Calculated outward shift of the neighbours and defect formation energy for point defects in crystals that contain arsenic

Calculations with PBEsol in VASP 6.6.1 gave the outward shift of the neighbours and defect formation energy of 18 point defects in crystals that contain arsenic, which are collected in the table.

| crystal | crystal structure | defect | mean outward shift of neighbours (Å) | defect formation energy (eV) |
|---|---|---|---|---|
| B4AsN3 | Pmm2 | As vacancy, cell of 31 atoms | −0.13 | −1.20 |
| AlGa7As6P2 | R3 | Al-on-Ga antisite (site 2 of 3), cell of 32 atoms | 0.00 | −0.26 |
| GaAlAs2 | Cm | Al-on-Ga antisite (site 2 of 4), cell of 32 atoms | 0.00 | −0.25 |
| ZnCdAsCl | R3m | Cd-on-Zn antisite, cell of 28 atoms | 0.15 | 0.35 |
| Al4Sb3As | P-43m | Sb-on-As antisite, cell of 32 atoms | 0.16 | 0.46 |
| Al4Sb2AsP | R3m | Sb-on-P antisite, cell of 32 atoms | 0.18 | 0.72 |
| Ga3SbAsP | Imm2 | Sb vacancy, cell of 29 atoms | −0.52 | 1.68 |
| GaIn4Sb3As2 | R3m | In vacancy (next to 1 As and 3 Sb), cell of 29 atoms | −0.56 | 1.78 |
| Ga2In2AsP3 | Pmm2 | In-on-As antisite, cell of 32 atoms | 0.08 | 2.12 |
| GaIn2SbAs2 | P3m1 | As vacancy (next to 1 Ga and 3 In), cell of 23 atoms | −0.30 | 2.17 |
| Al3InAs3N | Cm | In-on-As antisite (site 1 of 2), cell of 32 atoms | 0.11 | 2.29 |
| Al6SbAs3P2 | Cm | Sb-on-Al antisite (site 2 of 4), cell of 36 atoms | 0.18 | 2.31 |
| AlGaIn2AsP3 | Amm2 | P vacancy (next to 1 Al, 1 Ga and 2 In), cell of 31 atoms | −0.16 | 2.73 |
| Mg2AsI | P3m1 | As vacancy, cell of 35 atoms | −0.07 | 3.10 |
| AlAs | Imm2 | As-on-Al antisite, −1.6% biaxial strain in the (110) plane, cell of 32 atoms | 0.13 | 3.13 |
| Al5GaAs6 | Pmm2 | As vacancy (site 2 of 4), cell of 23 atoms | −0.25 | 3.61 |
| NiRhAs | P4/nmm | As-on-Ni antisite, cell of 24 atoms | 0.05 | 3.68 |
| Al6AsP5 | Pm | P vacancy (site 3 of 5), cell of 23 atoms | −0.14 | 3.89 |

A plot of the defect formation energy against the outward shift of the neighbours for these crystals would show no clear trend. Of all entries, the P vacancy in Al6AsP5 has the highest defect formation energy (3.89 eV) and the As vacancy in B4AsN3 the lowest (−1.20 eV). Defect energies are for neutral defects, with atoms exchanged against the pure elements.